Minimum direct gap and mean nearest-neighbour distance of crystals of three elements

Using GPAW 26.7.0 at the PW91 level, we calculated the minimum direct gap and mean nearest-neighbour distance of 7 crystals of three elements. The values are listed below.

\begin{tabular}{lrr}
\hline
crystal & minimum direct gap (eV) & mean nearest-neighbour distance (Å) \\
\hline
HfSiC2 (P6\_3mc) & 1.073 & 1.9609 \\
Zn3CdO4 (Amm2) & 0.369 & 2.0028 \\
ScGaN2 (R-3m) & 2.680 & 2.1868 \\
HfPbO3 (cubic perovskite) & 2.443 & 2.2540 \\
ZrCdN2 (R-3m) & 2.231 & 2.2961 \\
AlGaSe3 (Cm) & 0.849 & 2.4687 \\
BaMg2As2 (P-3m1) & 1.363 & 2.8505 \\
\hline
\end{tabular}

The minimum direct gap ranges from 0.369 eV for Zn3CdO4 to 2.680 eV for ScGaN2. For this set of crystals, the mean nearest-neighbour distance neither rises nor falls consistently with the minimum direct gap.